Each of the 11 crystals that contain tin in the table was calculated with r2SCAN using VASP, and the columns give their mean nearest-neighbour distance and formation energy.

| crystal | structure | mean nearest-neighbour distance (Å) | formation energy (eV/atom) |
|---|---|---|---|
| SnSiO4 | P6_3 | 1.666 | −2.22 |
| CuSn2O3 | Cmm2 | 2.029 | −1.09 |
| RhSn | P2_13 | 2.699 | −0.45 |
| HgSnSe2 | R-3m | 2.929 | −0.27 |
| Zn4Sn4Sb2AsP5 | P1 | 2.453 | −0.20 |
| SnBi2Te4 | I-4m2 | 3.136 | −0.15 |
| Ni2SnBi | P-6m2 | 2.579 | −0.10 |
| Zn2SiSnSb4 | I-4 | 2.645 | −0.06 |
| Si3Sn2 | C2/m | 2.455 | 0.12 |
| Si4Ge5Sn3C4 | Cm | 2.126 | 0.24 |
| Ge5Sn2C | R3m | 2.352 | 0.31 |

No clear trend links the mean nearest-neighbour distance to the formation energy among the entries listed.